# Density and density of states near the Fermi level of crystals of space group P4/nmm

We calculated density and density of states near the Fermi level for 11 crystals of space group P4/nmm with r2SCAN+SOC. The unnamed code was used for all runs. The results are listed below.

| crystal | density (g/cm³) | DOS within 0.2 eV of the Fermi level (states/eV per atom) |
|---|---|---|
| NbSiAs | 6.69 | 0.2 |
| TaSiAs | 9.77 | 0.2 |
| ThCu2Si2 | 8.33 | 0.2 |
| ThCu2Sn2 | 9.54 | 0.3 |
| Cu2Ag | 9.28 | 0.3 |
| AlCu2 | 6.42 | 0.4 |
| ThPt2Ge2 | 13.42 | 0.4 |
| TiAg | 7.55 | 0.4 |
| ThSbS | 8.46 | 0.4 |
| TaVGe | 11.12 | 0.5 |
| LaPdBiSb | 8.88 | 0.6 |

- For ThPt2Ge2 the density is 13.42 g/cm³, the highest value here. For AlCu2 it is 6.42 g/cm³, the lowest value.
- For these crystals, the density and the density of states near the Fermi level appear unrelated.
- The density is 8.33 g/cm³ for ThCu2Si2 and 8.46 g/cm³ for ThSbS, almost equal. The density of states near the Fermi level, however, is 0.2 states/eV per atom and 0.4 states/eV per atom.